The table lists the effective hole mass and minimum direct gap of 9 crystals that contain carbon, calculated with TASK in GPAW. Before these calculations, we relax all crystal structures with PBE.

```
crystal         hole mass (mₑ)  minimum direct gap (eV)
SiPbC2 (P3m1)            0.184                    0.513
SnC (P3m1)               0.213                    1.177
Si3PbC4 (P3m1)           0.551                    1.463
SiSnC2 (P3m1)            0.440                    2.546
SiC (P3m1)               0.551                    3.669
GeSiC2 (P3m1)            0.513                    3.917
SiC (P6_3mc)             0.652                    4.196
SrCN2 (R-3m)             1.135                    5.931
MgCN2 (R-3m)             1.226                    6.351
```

In general, the minimum direct gap rises with the effective hole mass, although not in every case. Si3PbC4 departs from this tendency: its effective hole mass is larger than that of GeSiC2 (0.551 mₑ against 0.513 mₑ), yet its minimum direct gap is smaller (1.463 eV against 3.917 eV). For the 6 crystals that contain silicon, the mean effective hole mass comes to 0.482 mₑ. The remaining crystals average 0.858 mₑ. MgCN2 has the largest effective hole mass in the table, at 1.226 mₑ, and SiPbC2 the smallest, at 0.184 mₑ.